### Calculated net spin moment per atom and density of states near the Fermi level of crystals of space group P4/mmm

Below are 8 crystals of space group P4/mmm. For each one the net spin moment per atom and density of states near the Fermi level were calculated with r2SCAN+rVV10, using VASP. All structures were first relaxed. This was done with PBEsol.

\begin{tabular}{lrr}
\hline
crystal & net moment per atom (μB) & DOS within 0.2 eV of the Fermi level (states/eV per atom) \\
\hline
LuTiAl2O6 & 0.10 & 0.131 \\
Ba2NbRuO6 & 0.12 & 0.189 \\
Sr2ZrRuO6 & 0.20 & 0.184 \\
MnFe6Pt & 2.52 & 0.638 \\
Sr2VSbO6 & 0.17 & 0.235 \\
TiNbPb2O6 & 0.07 & 0.229 \\
MnFeNi5Pd & 1.33 & 0.487 \\
SrFeCO2 & 0.36 & 0.241 \\
\hline
\end{tabular}

As a rule, the density of states near the Fermi level is higher in the crystals whose net spin moment per atom is larger. The rule is not strict. Compare Sr2ZrRuO6 and TiNbPb2O6. The net spin moment per atom is larger for Sr2ZrRuO6, 0.20 μB against 0.07 μB. Still, the density of states near the Fermi level of Sr2ZrRuO6 is lower, 0.184 states/eV per atom against 0.229 states/eV per atom. Of all the crystals, MnFe6Pt has the largest net spin moment per atom. It is 2.52 μB. At the other end stands TiNbPb2O6, with 0.07 μB. Now group the crystals. Those that contain iron number 3. Their net spin moment per atom averages 1.40 μB, against 0.13 μB for the others.